**Calculated shear modulus, mean nearest-neighbour distance, formation energy and bulk modulus of crystals that contain lanthanum**

For 6 crystals that contain lanthanum, the shear modulus, mean nearest-neighbour distance, formation energy and bulk modulus were calculated with PET-MAD-S 1.6. The calculations were run in UPET 0.3.1, and the results are collected in the table.

```
crystal        structure  shear modulus (GPa)  mean nearest-neighbour distance (Å)  formation energy (eV/atom)  bulk modulus (GPa)
La4Cu2AgHgSb8      I-42m                 24.8                                 3.00                       -0.78                60.8
La3Ag3AuSn4           Cm                 33.0                                 2.93                       -0.68                63.6
LiLaGa3            I-4m2                 39.6                                 2.68                       -0.63                63.2
LaTiSi2           Pmc2_1                 40.3                                 2.60                       -0.54                75.4
LaWB4               Cmmm                158.5                                 2.06                       -0.52               182.6
LaB5C               P4mm                112.4                                 1.83                       -0.42               173.0
```

Sorted by mean nearest-neighbour distance, the crystals stand in the reverse of their order by formation energy. Among the listed crystals, the formation energy is highest for LaB5C, at -0.42 eV/atom, and lowest for La4Cu2AgHgSb8, at -0.78 eV/atom.